### Mean nearest-neighbour distance and ionisation energy of sheets that contain lead

The table below lists the mean nearest-neighbour distance and ionisation energy of 10 sheets that contain lead. All values were calculated with PBEsol in VASP 6.6.1.

| crystal | mean nearest-neighbour distance (Å) | ionisation energy (eV) |
|---|---|---|
| CdPbO2 | 2.23 | 3.95 |
| Pb4Se3S | 2.76 | 4.38 |
| Pb2SeS | 2.73 | 4.40 |
| Pb4Te3Se | 2.94 | 4.51 |
| PbP | 2.63 | 5.29 |
| Pb2BrN | 2.45 | 5.74 |
| SnPbBr4 | 2.98 | 6.37 |
| HgPbBr4 | 2.86 | 6.74 |
| Cd3SiPb2Cl18 | 2.46 | 7.64 |
| Mg3SiPb2Cl18 | 2.42 | 7.89 |

Of all the crystals in the table, SnPbBr4 has the largest mean nearest-neighbour distance, at 2.98 Å, and CdPbO2 has the smallest mean nearest-neighbour distance, at 2.23 Å. It is natural to ask whether the ionisation energy and the mean nearest-neighbour distance are linked. For the crystals in this table, there is no clear sign that they are.